The table lists the surface energy and mean nearest-neighbour distance of 9 films that contain tellurium, as calculated with PBEsol in GPAW 26.7.0.

\begin{tabular}{lrrrr}
\hline
crystal & crystal structure & film & surface energy (J/m²) & mean nearest-neighbour distance (Å) \\
\hline
PbTe(001) & rock salt & 9.6 Å & 0.27 & 3.1260 \\
SnTe(001) & rock salt & 12.5 Å & 0.23 & 2.9596 \\
NaBiTe2(11-20) & R3m & 10.5 Å & 0.04 & 2.9183 \\
LiInTe2(11-20) & P3m1 & 11.3 Å & 0.24 & 2.7031 \\
Ga2Te3(11-20) & R-3m & 4.1 Å & 0.14 & 2.6184 \\
VSbTe4(100) & Pmn2\_1 & 7.2 Å & 0.31 & 2.6137 \\
ZnTe(10-10) & P6\_3mc & 5.0 Å & 0.56 & 2.4892 \\
Ge3TeSeS(010) & Cm & 5.9 Å & 0.43 & 2.4795 \\
Al2TeC(11-20) & R3m & 5.4 Å & 0.82 & 2.0950 \\
\hline
\end{tabular}

For PbTe(001), a mean nearest-neighbour distance of 3.1260 Å is calculated, which is the largest in the table. The smallest mean nearest-neighbour distance is that of Al2TeC(11-20), 2.0950 Å. Crystals with a larger mean nearest-neighbour distance tend to have a lower surface energy. This does not hold for every pair. PbTe(001) has a larger mean nearest-neighbour distance than Ga2Te3(11-20) (3.1260 Å against 2.6184 Å), but a higher surface energy (0.27 J/m² against 0.14 J/m²).